## Fermi velocity and mean nearest-neighbour distance for crystals that contain germanium

Using VASP with RPBE, we calculated the Fermi velocity and mean nearest-neighbour distance of 9 crystals that contain germanium, and the results are collected in the table.

```
crystal	mean Fermi velocity (×10⁵ m/s)	mean nearest-neighbour distance (Å)
PtGe (zinc blende)	8.93	2.4571
VGe2Sb (R3m)	2.31	2.6314
Li3Ge (Fm-3m)	7.42	2.7267
TiMoGe (R3m)	1.78	2.6647
MoGe2 (I4/mmm)	3.81	2.7079
TaGe (zinc blende)	3.71	2.5564
TaGe2Sb (R3m)	3.45	2.6888
TiGe2 (Immm)	5.49	2.7898
NbGe2Sb (R3m)	3.15	2.6871
```

TiGe2 has the largest mean nearest-neighbour distance in the table, at 2.7898 Å, and PtGe the smallest, at 2.4571 Å. Here, mean nearest-neighbour distance and Fermi velocity show no consistent connection. For VGe2Sb 2.6314 Å, NbGe2Sb 2.6871 Å, TaGe2Sb 2.6888 Å, where one element moves down its group, the mean nearest-neighbour distance goes up at every step.